Calculated minimum optical phonon frequency, density of states near the Fermi level and density of crystals of three elements

Each row gives the minimum optical phonon frequency, density of states near the Fermi level and density of one of 19 crystals of three elements, as calculated with PBEsol in VASP.

\begin{tabular}{lrrrr}
\hline
crystal & structure & min. optical phonon at Γ (cm⁻¹) & DOS within 0.2 eV of the Fermi level (states/eV per atom) & density (g/cm³) \\
\hline
Hf2Ni3S2 & R-3m & -55.59 & 0.670 & 10.0 \\
Li2NbSe2 & P-4m2 & 37.80 & 1.055 & 4.3 \\
Pt2SeS & P-6m2 & 40.31 & 0.552 & 12.0 \\
CdSnP2 & P3m1 & 44.15 & 0.165 & 4.8 \\
Nb5WMo4 & P4/mmm & 49.32 & 0.637 & 10.5 \\
Nb2CoRu & P4/mmm & 52.38 & 1.112 & 9.8 \\
CdAg2Pb & Heusler & 69.54 & 0.321 & 10.7 \\
InAgSn & half-Heusler & 69.59 & 0.310 & 7.5 \\
Ta3W3N4 & P4mm & 74.32 & 0.290 & 16.6 \\
TaNbSi2 & Heusler & 96.22 & 0.759 & 9.0 \\
ZnCuAs & half-Heusler & 104.73 & 0.117 & 6.9 \\
IrWO4 & Cmmm & 114.32 & 0.269 & 11.1 \\
TaNbW2 & P4/mmm & 142.68 & 0.648 & 16.1 \\
ScZn2Ni & Heusler & 145.93 & 0.466 & 6.9 \\
AlNi2W & Heusler & 153.37 & 0.649 & 10.9 \\
TiNbMo2 & P2/m & 166.17 & 1.135 & 8.7 \\
LiZn2Ru & Heusler & 181.53 & 0.447 & 7.6 \\
TiMoP2 & Imm2 & 204.43 & 0.215 & 5.9 \\
TiCrN2 & Pmm2 & 283.55 & 0.189 & 6.2 \\
\hline
\end{tabular}

The highest minimum optical phonon frequency in the table belongs to TiCrN2 (283.55 cm⁻¹), the lowest to Hf2Ni3S2 (−55.59 cm⁻¹). No clear link between density of states near the Fermi level and minimum optical phonon frequency appears here. The 3 crystals that contain titanium have a mean minimum optical phonon frequency of 218.05 cm⁻¹, the others one of 82.54 cm⁻¹. Negative entries in the phonon table denote imaginary frequencies. An imaginary frequency shows that the structure is not stable in this form.